## Crystals that contain arsenic: mean nearest-neighbour distance, density and formation energy

Included here are 11 crystals that contain arsenic, each with its mean nearest-neighbour distance, density and formation energy. The calculations were carried out in CP2K 2026.2 at the PBE level.

```
crystal,structure,mean nearest-neighbour distance (Å),density (g/cm³),formation energy (eV/atom)
YScTa2Ga4As4,C222,2.72,8.26,-0.37
NbAs,I4_1md,2.64,7.78,-0.66
Nb2PbAs2O9,I4/mmm,2.04,6.31,-1.67
Ga3Sb2As,Imm2,2.57,5.19,-0.21
Ga2B2Sb2AsP,Pm,2.26,5.13,0.17
AlIn3Sb2As2,Fmm2,2.64,5.03,-0.20
AlGa3Sb3As,P3m1,2.62,4.89,-0.17
GaIn5As3P3,P31m,2.55,4.89,-0.25
B2AsN,P3m1,1.73,4.63,0.19
Ge3As4,P6_3/m,2.52,4.40,0.19
Si3As4,P6_3/m,2.41,3.55,0.21
```

There is a broad tendency for a higher density to go with a lower formation energy. One counter-example is Ga2B2Sb2AsP, whose density of 5.13 g/cm³ is higher than the 4.89 g/cm³ of GaIn5As3P3. Even so, its formation energy is higher, at 0.17 eV/atom compared with -0.25 eV/atom. The same holds for YScTa2Ga4As4 compared with Nb2PbAs2O9: although the density of YScTa2Ga4As4 (8.26 g/cm³) is higher than that of Nb2PbAs2O9 (6.31 g/cm³), the formation energy of YScTa2Ga4As4 is higher, at -0.37 eV/atom against -1.67 eV/atom. The highest formation energy in the table belongs to Si3As4 (0.21 eV/atom), and the lowest to Nb2PbAs2O9 (-1.67 eV/atom).

As is usual with PBE, the calculated volumes are likely to be a little larger than measured ones, and the densities correspondingly a little low.